The table below lists the minimum direct gap, ionisation energy, surface energy and mean nearest-neighbour distance of 8 films that contain germanium, as calculated with PBE in the unnamed code.

| crystal | crystal structure | film | minimum direct gap (eV) | ionisation energy (eV) | surface energy (J/m²) | mean nearest-neighbour distance (Å) |
|---|---|---|---|---|---|---|
| GeSnO4(001) | P2_1/c | 10.3 Å | 1.106 | 7.2 | 1.2 | 1.8833 |
| Si3Ge2Sn2C3(11-20) | R3m | 7.3 Å | 0.199 | 4.5 | 0.8 | 2.0457 |
| HfGeO4(100) | Cmmm | 9.9 Å | 0.595 | 7.6 | 0.9 | 1.9217 |
| SiGeN2O(010) | Cm | 7.5 Å | 1.577 | 6.4 | 1.8 | 1.6984 |
| MgGeO3(0001) | R-3 | 4.6 Å | 3.347 | 5.0 | 0.9 | 1.9144 |
| GeTe(11-20) | R3m | 6.3 Å | 0.685 | 5.0 | 0.3 | 2.6919 |
| Ge3N4(0001) | P6_3/m | 4.7 Å | 0.390 | 6.1 | 2.0 | 1.8035 |
| Li2GeO3(100) | Cmc2_1 | 14.5 Å | 3.643 | 6.2 | 0.5 | 1.8150 |

At one end of the range lies GeTe(11-20), whose mean nearest-neighbour distance of 2.6919 Å is the largest in the table. At the other end lies SiGeN2O(010), with 1.6984 Å. The surface energy and the mean nearest-neighbour distance are seen to move in opposite directions in most cases, so that crystals with a higher surface energy tend to show a smaller mean nearest-neighbour distance. Exceptions do occur. For HfGeO4(100), a surface energy of 0.9 J/m² is found together with a mean nearest-neighbour distance of 1.9217 Å, and for Li2GeO3(100), a surface energy of 0.5 J/m² together with a mean nearest-neighbour distance of 1.8150 Å. Thus HfGeO4(100) has the higher surface energy, but its mean nearest-neighbour distance is larger.